## Crystals that contain zinc, elastic constant C44 and band gap

This page lists the elastic constant C44 and band gap of 8 crystals that contain zinc. I calculated all values with AM05 in VASP 6.6.1.

```
crystal	structure	C44 (GPa)	band gap (eV)
ZnS	wurtzite	29.19	2.2
Zn3Te2Se	P3m1	22.25	0.6
ZnO	zinc blende	65.80	0.7
ZnCu	CsCl type	100.98	0.0
Zn3CdTe4	P-43m	27.72	1.0
ZnS	zinc blende	48.61	2.2
Zn2SeS	P-4m2	43.46	1.6
ZnSe	zinc blende	39.90	1.3
```

Down the group there is no simple trend in band gap: ZnO 0.7 eV, ZnS (zinc blende) 2.2 eV, ZnSe 1.3 eV. I looked for a link between band gap and elastic constant C44 here and did not find a clear one. Averaged over the 3 crystals that contain sulfur, the band gap is 2.0 eV, against 0.7 eV for the rest.